Computed effective electron mass, density and mean nearest-neighbour distance for a set of crystals that contain germanium

The table below lists the effective electron mass, density and mean nearest-neighbour distance of 11 crystals that contain germanium, as calculated with rev-vdW-DF2 in Quantum ESPRESSO 7.5.

```
crystal     structure  electron mass (mₑ)  density (g/cm³)  mean nearest-neighbour distance (Å)
BeGeF4           Pnma               1.043             3.23                                 1.62
GeF2             Pnma               1.002             3.82                                 1.90
GePbO2           P4mm               0.295             7.81                                 2.15
GeSnS3         P2_1/c               0.832             3.92                                 2.32
GeS              Pnma               0.264             4.16                                 2.46
Ge2PBr         Pmn2_1               0.366             4.54                                 2.50
Ge3SnSe2S2         Pm               0.235             5.00                                 2.51
ScGeBiTe4         R3m               0.470             6.50                                 2.95
GeBiSbTe4        C2/m               0.097             6.82                                 2.99
GeI2        CdI2 type               0.282             5.04                                 3.02
GeBi2Te4         R-3m               0.123             7.32                                 3.05
```

The highest density in this set belongs to GePbO2 (7.81 g/cm³), and the lowest density belongs to BeGeF4 (3.23 g/cm³). For most pairs of crystals in the table, the one whose density is higher has the smaller effective electron mass. One exception is ScGeBiTe4 compared with GeS. Although the density of ScGeBiTe4 is higher, at 6.50 g/cm³ against 4.16 g/cm³, its effective electron mass of 0.470 mₑ is larger than the 0.264 mₑ of GeS. The comparison of GePbO2 with Ge3SnSe2S2 gives another exception. Although the density of GePbO2 is higher at 7.81 g/cm³, against 5.00 g/cm³ for Ge3SnSe2S2, its effective electron mass of 0.295 mₑ is larger than the 0.235 mₑ found for Ge3SnSe2S2. A mean density of 6.88 g/cm³ is found for the 3 crystals that contain tellurium, and one of 4.69 g/cm³ for the remaining crystals.